Band gaps for a set of crystals that contain yttrium

For 13 crystals that contain yttrium, the band gaps were calculated with SCAN, using VASP. The values are collected below. These values rest on structures relaxed earlier with PBE. The mean atomic mass is read off the formula, so it does not depend on the calculations.

```
crystal            mean atomic mass (u)  band gap (eV)
Y2ZnHg (Heusler)                    111           0.00
YGaSb2 (P3m1)                       101           0.21
BaYAs (I4/mmm)                      100           0.00
YBi2BrO4 (P4/mmm)                    81           1.65
YTaO4 (I-4m2)                        56           2.89
YScGaInN4 (Pmm2)                     47           1.98
Y3Sc3InN7 (R3m)                      44           0.77
LaYSc2O6 (Pm)                        41           3.71
YNbO4 (P2_1/c)                       41           2.53
YNbO4 (P2/c)                         41           3.77
Y2Sc2AlN5 (I4mm)                     36           0.48
NaYF4 (R-3m)                         31           7.36
YAl3N4 (P3m1)                        28           2.73
```

As a tendency, the crystals with the higher mean atomic masses are those with the smaller band gaps, with some exceptions. This does not hold for YTaO4 against Y2Sc2AlN5. With 56 u its mean atomic mass is higher than the 36 u of Y2Sc2AlN5, but its band gap is larger: 2.89 eV compared with 0.48 eV. The same holds for YNbO4 (P2/c) against YAl3N4. With 41 u, the mean atomic mass of YNbO4 (P2/c) is higher than that of YAl3N4 (28 u), and still the band gap of YNbO4 (P2/c), 3.77 eV, is larger than that of YAl3N4, 2.73 eV.